Calculations with PET-OMAD-S in UPET gave the density, lattice parameter a and formation energy of 9 crystals of space group Pm-3m that contain chlorine, which are listed here.

| crystal | density (g/cm³) | a (Å) | formation energy (eV/atom) |
|---|---|---|---|
| RbAg3Cl4 | 4.9 | 5.727 | -0.6667 |
| Cs3KCl4 | 3.1 | 6.781 | -1.9808 |
| Li4ICl3 | 2.8 | 5.345 | -1.6721 |
| CsK3Cl4 | 2.4 | 6.471 | -1.9597 |
| K4ICl3 | 2.4 | 6.495 | -1.8444 |
| Na3LiCl4 | 2.2 | 5.500 | -1.8184 |
| K4H3Cl | 1.6 | 5.914 | -0.6340 |
| Na4H3Cl | 1.6 | 5.179 | -0.5518 |
| Li4H3Cl | 1.2 | 4.490 | -0.6718 |

The highest formation energy in the table belongs to Na4H3Cl, at -0.5518 eV/atom. The lowest formation energy belongs to Cs3KCl4, at -1.9808 eV/atom. In most cases, a higher formation energy goes with a smaller lattice parameter a. The tendency does not hold for K4H3Cl and Li4ICl3. Although K4H3Cl has the higher formation energy, -0.6340 eV/atom compared with -1.6721 eV/atom, its lattice parameter a of 5.914 Å is larger than the 5.345 Å of Li4ICl3.